Results for crystals that contain yttrium: band gaps

For 12 crystals that contain yttrium, the band gaps were calculated with LAK using VASP 6.6.1. The results are collected in the following table. The atomic positions and cell parameters were fixed at the result of a preceding relaxation with PBEsol. The mean atomic mass requires no calculation of the crystal, as it is fixed by the chemical formula.

```
crystal    structure  band gap (eV)  mean atomic mass (u)
Y7GaN8         P-6m2           1.64                 50.26
LiYAuP2         Pmmm           0.00                 70.95
YHfCu2Si4       P4mm           0.00                 63.35
YAlO3            R32           5.11                 32.78
Y2TaNbO8          P1           3.33                 48.30
YSc4GaN6        P4mm           0.60                 35.21
Y4GaN5          R-3m           1.14                 49.54
Y2O3            Ia-3           4.83                 45.16
YAg2B2C       I4/mmm           0.00                 56.38
Y2BiAs        P4/mmm           0.00                115.43
YTl        CsCl type           0.00                146.64
YNbO4         Pmn2_1           3.23                 40.97
```

A larger band gap mostly goes together with a lower mean atomic mass in this table. Not every pair follows the trend, however. Y2TaNbO8 has a larger band gap than YSc4GaN6, with 3.33 eV compared with 0.60 eV, but its mean atomic mass of 48.30 u is higher than the 35.21 u of YSc4GaN6. The 4 crystals that contain oxygen have a mean band gap of 4.12 eV, compared with 0.42 eV for the remaining ones.